Calculated density and formation energy of crystals that contain copper

Here we collect the density and formation energy of 8 crystals that contain copper. The values come from calculations with MACE-MPA-0, run in MACE 0.3.16. The formula alone gives the mean atomic mass. No calculation is needed for it.

| crystal | structure | density (g/cm³) | mean atomic mass (u) | formation energy (eV/atom) |
|---|---|---|---|---|
| TaNb5Co4Cu2 | I4/mmm | 9.60 | 84.0 | -0.038 |
| CuAg3O2 | Ibam | 7.73 | 69.9 | -0.204 |
| Mg2CuAuSi2 | F222 | 6.01 | 60.9 | -0.019 |
| Cu4SeO | P-43m | 5.45 | 58.2 | -0.182 |
| ZnCu2SiTe4 | Aem2 | 5.42 | 91.4 | -0.139 |
| GaCuSe2 | R-3m | 5.16 | 72.8 | -0.224 |
| MnCu2SnS4 | I-42m | 4.32 | 53.6 | -0.428 |
| Cr4AlCuS8 | F-43m | 3.74 | 39.6 | -0.753 |

The density is highest for TaNb5Co4Cu2, at 9.60 g/cm³. It is lowest for Cr4AlCuS8, at 3.74 g/cm³. The formation energy tends to follow the density. When the density is higher, the formation energy is mostly higher. CuAg3O2 and ZnCu2SiTe4 go against this trend. CuAg3O2 has the higher density of the two, 7.73 g/cm³ against 5.42 g/cm³. Yet its formation energy is lower: -0.204 eV/atom against -0.139 eV/atom.